**Calculated distance to the site's neighbours and maximum gap near the Fermi level of point defects in crystals that contain nitrogen**

Here we collect calculated distance to the site's neighbours and maximum gap near the Fermi level for 10 point defects in crystals that contain nitrogen. The calculations used LDA and were run in SIESTA 5.4.2.

| crystal | crystal structure | defect | mean distance to neighbours (Å) | max. gap near the Fermi level (eV) |
|---|---|---|---|---|
| GaAlN2 | P-4m2 | 25% Ge | 1.931 | 2.7 |
| Al2InN3 | Cmc2_1 | 8.33% O | 1.991 | 1.6 |
| PtN2 | Pa-3 | Au-doped, cell of 24 atoms | 2.141 | 0.9 |
| Sc3Al2N5 | R-3m | 6.67% O | 2.187 | 0.3 |
| GaIn3N4 | P-43m | Mg-doped, cell of 32 atoms | 2.090 | 0.3 |
| Si3N4 | P6_3/m | 12.5% C | 1.829 | 2.2 |
| BN | Fmm2 | O-doped, cell of 24 atoms | 1.477 | 2.6 |
| SiGeN2O | P2_1 | 25% B | 1.542 | 3.7 |
| ZnSiN2 | R3m | 25% B | 1.456 | 1.4 |
| YSc2In2N5 | R-3m | 6.67% C | 2.342 | 0.3 |

YSc2In2N5 with 6.67% C has the largest distance to the site's neighbours in the table (2.342 Å), and ZnSiN2 with 25% B the smallest (1.456 Å). Crystals with a larger maximum gap near the Fermi level mostly have a smaller distance to the site's neighbours, though this is a tendency and not a strict rule.

The trend does not hold for GaAlN2 with 25% Ge and ZnSiN2 with 25% B. The maximum gap near the Fermi level is 2.7 eV for GaAlN2 with 25% Ge and 1.4 eV for ZnSiN2 with 25% B, while the distance to the site's neighbours is 1.931 Å and 1.456 Å respectively, so the distance to the site's neighbours of GaAlN2 with 25% Ge is larger. The 3 crystals that contain silicon have a mean distance to the site's neighbours of 1.609 Å, compared with 2.023 Å for the others.